### Crystals of space group P-43m: longitudinal speed of sound, Poisson's ratio, bulk modulus and transverse speed of sound

The table lists longitudinal speed of sound, Poisson's ratio, bulk modulus and transverse speed of sound for 11 crystals of space group P-43m. All values were calculated with WC in SIESTA 5.4.2.

| crystal | longitudinal speed of sound (km/s) | Poisson's ratio | bulk modulus (GPa) | transverse speed of sound (km/s) |
|---|---|---|---|---|
| Zn3PbTe4 | 2.9 | 0.47 | 45.1 | 0.6 |
| Cd3PbTe4 | 2.8 | 0.47 | 41.5 | 0.7 |
| Hg3PbTe4 | 2.8 | 0.42 | 46.7 | 1.0 |
| Cd3HgSe4 | 3.4 | 0.39 | 53.5 | 1.4 |
| Si3Bi4 | 3.1 | 0.32 | 42.2 | 1.6 |
| ZnCd3O4 | 4.7 | 0.43 | 119.0 | 1.7 |
| Ga3InSb4 | 3.9 | 0.28 | 49.3 | 2.2 |
| Ga4Sb3P | 4.4 | 0.25 | 55.3 | 2.5 |
| Al3InP4 | 6.7 | 0.28 | 79.5 | 3.7 |
| Si7C | 9.0 | 0.23 | 107.5 | 5.3 |
| SiC7 | 15.3 | 0.13 | 337.7 | 10.0 |

At the top of the bulk modulus range is SiC7, with 337.7 GPa. At the bottom is Cd3PbTe4, with 41.5 GPa. The trend is positive. A higher longitudinal speed of sound usually comes with a higher bulk modulus. Not every pair fits. For Si3Bi4, the longitudinal speed of sound is 3.1 km/s, higher than the 2.8 km/s of Hg3PbTe4. Its bulk modulus of 42.2 GPa is lower than the 46.7 GPa of Hg3PbTe4. Down one group: Zn3PbTe4 45.1 GPa, Cd3PbTe4 41.5 GPa, Hg3PbTe4 46.7 GPa. The bulk modulus does not change in one direction throughout.